### Crystals of three elements: calculated maximum atomic spin moments

We calculated the maximum atomic spin moments of 10 crystals of three elements with LDA, using Quantum ESPRESSO, and collect the results in the table below. The structures entering the calculations were taken from an earlier relaxation with PBEsol. The mean atomic mass is included for reference and is fixed by the formula, independent of the calculations.

```
crystal   structure  mean atomic mass (u)  max. spin moment of an atom (μB)
MnSnO3          R3c                    44                             3.949
Mn2TeS           Cm                    67                             3.331
TlFe3Te3     P6_3/m                   108                             2.028
CoNi2Pt        R-3m                    93                             1.816
VFeAs2        P-3m1                    64                             1.254
SrTi3O6      P4/mmm                    33                             1.019
LaTiO3         P3m1                    47                             0.504
CdCuO2         P3m1                    52                             0.407
CoPdSi2        Pmmn                    55                             0.288
AlCoCu2        P4mm                    53                             0.044
```

Of all entries, the maximum atomic spin moment is largest for MnSnO3, at 3.949 μB, and smallest for AlCoCu2, at 0.044 μB. The maximum atomic spin moment does not follow the mean atomic mass in any clear way across the table.